### Table of formation energies for crystals that contain molybdenum

14 crystals that contain molybdenum. Columns: formation energies. Values calculated with PBE, run in CP2K. The mean atomic mass needs no calculation and is given from the formula.

```
crystal	mean atomic mass (u)	formation energy (eV/atom)
BaSrMo2O6 (P4/mmm)	51	-2.392
TaMo5N6 (Cm)	62	-0.517
Mo5Ge3 (I4/mcm)	87	-0.047
ZrHfTi2Mo8 (P3m1)	94	-0.050
Nb3Mo5N8 (Cm)	54	-0.710
Hg2MoO4 (I4/mmm)	80	-0.918
Re2MoO9 (Cmmm)	51	-1.735
W2MoSi4Ge2 (C2)	80	-0.133
Zr2V2WMo (C2/m)	94	-0.095
ZrNb2MoN4 (Cm)	54	-1.004
VMo3N2 (C2/m)	61	-0.470
MoC (P6_3mc)	54	0.199
W2Mo (Cmmm)	155	0.001
Na3WMo2O6 (C2/m)	45	-1.606
```

In most rows a higher mean atomic mass goes with a higher formation energy. Counterexample: mean atomic mass of Hg2MoO4 is higher than that of MoC (80 u, 54 u), yet the formation energy of Hg2MoO4 is lower (-0.918 eV/atom, 0.199 eV/atom).